**Films that contain rhodium compared by mean nearest-neighbour distance and surface energy**

UPET calculations with PET-OMat-S gave the mean nearest-neighbour distance and surface energy of the 8 films that contain rhodium in the table.

| crystal | crystal structure | film | mean nearest-neighbour distance (Å) | surface energy (J/m²) |
|---|---|---|---|---|
| Co3Rh(311) | Cu3Au type | 4.3 Å | 2.37 | 2.281 |
| CoRh(11-20) | R-3m | 6.5 Å | 2.51 | 2.252 |
| FeNiRh2(11-20) | P-6m2 | 3.9 Å | 2.47 | 2.245 |
| MnRh(110) | CsCl type | 8.5 Å | 2.57 | 1.937 |
| PdRh(10-11) | R-3m | 9.3 Å | 2.67 | 1.764 |
| Al2NiRh(110) | P4/mmm | 6.3 Å | 2.50 | 1.571 |
| LaRhGe3(100) | I4mm | 8.8 Å | 2.60 | 0.887 |
| RhPb(10-10) | P6/mmm | 13.1 Å | 2.77 | 0.821 |

The highest surface energy belongs to Co3Rh(311), at 2.281 J/m², and the lowest surface energy to RhPb(10-10), at 0.821 J/m². Sorting by mean nearest-neighbour distance roughly reverses the order by surface energy, with lower surface energies mostly among crystals of larger mean nearest-neighbour distance. An exception: MnRh(110) has a larger mean nearest-neighbour distance than Al2NiRh(110) (2.57 Å against 2.50 Å), yet its surface energy is higher (1.937 J/m² against 1.571 J/m²). With almost equal mean nearest-neighbour distances, 2.51 Å for CoRh(11-20) and 2.50 Å for Al2NiRh(110), the two crystals still differ clearly in surface energy: 2.252 J/m² against 1.571 J/m².